Calculated elastic constant C12, density and elastic constant C13 of crystals that contain tin

The values in the table below are the elastic constant C12, density and elastic constant C13 of 9 crystals that contain tin, calculated with PBE using the unnamed plane-wave code.

| crystal | C12 (GPa) | density (g/cm³) | C13 (GPa) |
|---|---|---|---|
| TiSn3S8 (R-3m) | 21 | 3.88 | 20 |
| ZnSnP2 (I-42d) | 47 | 4.40 | 47 |
| SnO2 (I4_1/amd) | 64 | 5.88 | 104 |
| GeSnO4 (I4_1/a) | 159 | 6.53 | 103 |
| Ti2SnPb3O9 (P4mm) | 89 | 7.48 | 50 |
| Sn3N4 (P31c) | 83 | 5.62 | 77 |
| Sr2TiSnO6 (P4/mmm) | 87 | 5.58 | 88 |
| Sn3Sb4 (P6_3/m) | 12 | 5.00 | 10 |
| CeSnO4 (I4_1/amd) | 71 | 5.77 | 99 |

The elastic constant C13 and the density broadly go together here, so that a higher elastic constant C13 usually comes with a higher density. CeSnO4 and Ti2SnPb3O9 go against the trend. With an elastic constant C13 of 99 GPa, CeSnO4 lies above Ti2SnPb3O9 at 50 GPa, while its density is lower, at 5.77 g/cm³ against 7.48 g/cm³. The mean elastic constant C13 is 89 GPa for the 5 crystals that contain oxygen and 38 GPa for all the others. Keep in mind that PBE tends to give slightly larger volumes than measured, so the densities are slightly too low.